**Computed maximum atomic spin moment and gap between filled and empty levels of selected point defects in crystals that contain manganese**

For 7 point defects in crystals that contain manganese, the table reports the maximum atomic spin moment and gap between filled and empty levels, computed at the BLYP level in SIESTA 5.4.2. Structural relaxation was carried out separately, with PBEsol, before the properties were computed.

```
crystal    crystal structure                                                              defect  max. spin moment of an atom (μB)  gap between filled and empty levels (eV)
ZrTiMn2O6                 R3                                    O interstitial, cell of 41 atoms                              4.42                                       0.0
RbMnSb                P4/nmm  V-doped, −1.5% biaxial strain in the (001) plane, cell of 24 atoms                              3.77                                       0.0
MnSnO4                  P2/m                                        Mn vacancy, cell of 23 atoms                              2.53                                       0.0
MnCr2O4               I4_1md                           O vacancy (site 2 of 2), cell of 27 atoms                              4.42                                       0.9
Mn2O3                   Ia-3                                   Cu interstitial, cell of 41 atoms                              3.80                                       0.0
Li2MnF5                 C2/c                                          Pt-doped, cell of 32 atoms                              3.55                                       1.0
BaMnO3              P6_3/mmc                                        Mn vacancy, cell of 39 atoms                              2.51                                       0.0
```

These data do not suggest a clear dependence of the maximum atomic spin moment on the gap between filled and empty levels.